The density, formation energy and band gap given here for 10 crystals that contain lithium come from PBE calculations in Quantum ESPRESSO.

| crystal | structure | density (g/cm³) | formation energy (eV/atom) | band gap (eV) |
|---|---|---|---|---|
| KLiSO4 | P6_3 | 2.28 | -1.90 | 5.4 |
| Ca2LiBiO4 | P4/mmm | 4.97 | -1.72 | 0.0 |
| Li3AuCl4 | I4/mmm | 3.88 | -1.33 | 0.0 |
| LiCuIBr | R3m | 4.24 | -0.82 | 1.2 |
| Li2Pd7Pt7 | Cm | 14.70 | -0.22 | 0.0 |
| LiCuF2 | P4/mmm | 4.07 | -1.78 | 0.0 |
| LiSbTe2 | R-3m | 5.54 | -0.44 | 0.7 |
| LiMg | WC type | 1.22 | -0.03 | 0.0 |
| LiZn | CsCl type | 4.09 | -0.16 | 0.0 |
| LiAgN2O4 | Cm | 3.30 | -0.52 | 1.6 |

The density shows no clear dependence on the band gap in these data. The density is highest for Li2Pd7Pt7 and lowest for LiMg, at 14.70 g/cm³ and 1.22 g/cm³. Not all of these crystals need be makeable. Calculations of this kind do not decide that, and some exist only on paper.